# Data set of density of states near the Fermi level, surface energy and work function for films that contain molybdenum

Here you will find calculated values of the density of states near the Fermi level, surface energy and work function for 12 films that contain molybdenum. The calculations were done with PBEsol in GPAW.

```
crystal	crystal structure	film	DOS within 0.2 eV of the Fermi level (states/eV per atom)	surface energy (J/m²)	work function (eV)
MoP2(010)	Cmc2_1	22.3 Å	0.217	1.6	4.9
TaMoSi2Ge2(100)	C2/m	8.1 Å	0.598	1.9	4.2
Ti2MoSi6(001)	C222	19.4 Å	0.515	2.2	3.8
MoN(10-10)	P6_3/mmc	12.3 Å	0.526	2.3	4.9
NbWMoSi6(100)	Fmm2	6.8 Å	0.786	2.4	4.2
Fe2MoB4(001)	Immm	18.8 Å	0.511	2.7	4.7
Ni2Mo(001)	Immm	7.6 Å	1.194	2.9	5.3
WMo2(001)	I4/mmm	14.1 Å	0.812	3.6	4.0
W6Mo(110)	C2/m	4.3 Å	0.965	3.6	4.6
TaMo(100)	Cmmm	6.4 Å	1.774	3.7	4.0
WMo4C5(010)	Amm2	7.2 Å	0.457	3.8	4.3
WMo2C3(010)	Cm	8.7 Å	0.424	3.9	4.5
```

There is no clear connection between the work function and the density of states near the Fermi level among these crystals.